## Density of states near the Fermi level, mean nearest-neighbour distance and Fermi velocity of crystals that contain sulfur

8 crystals that contain sulfur with their density of states near the Fermi level, mean nearest-neighbour distance and Fermi velocity, calculated with LDA in VASP. Mean atomic mass: from the formula, not from the calculations.

| crystal | DOS within 0.2 eV of the Fermi level (states/eV per atom) | mean atomic mass (u) | mean nearest-neighbour distance (Å) | mean Fermi velocity (×10⁵ m/s) |
|---|---|---|---|---|
| LiVS2 (P-3m1) | 0.4 | 31 | 2.38 | 3.05 |
| VS2 (CdI2 type) | 0.6 | 38 | 2.31 | 3.61 |
| In2GeS (R3m) | 0.2 | 84 | 2.57 | 3.94 |
| MoS2 (R-3m) | 0.3 | 53 | 2.40 | 4.19 |
| Zn2SeS (R-3m) | 0.2 | 60 | 2.53 | 4.27 |
| ZnHgS2 (R-3m) | 0.3 | 83 | 2.55 | 4.53 |
| NiPtS2 (R3m) | 0.6 | 79 | 2.22 | 5.08 |
| PtS (zinc blende) | 0.9 | 114 | 2.30 | 6.16 |

Mean nearest-neighbour distance tends to fall as density of states near the Fermi level rises in this table. For ZnHgS2 the density of states near the Fermi level is higher than for Zn2SeS (0.3 states/eV per atom, 0.2 states/eV per atom), but the mean nearest-neighbour distance is larger (2.55 Å, 2.53 Å).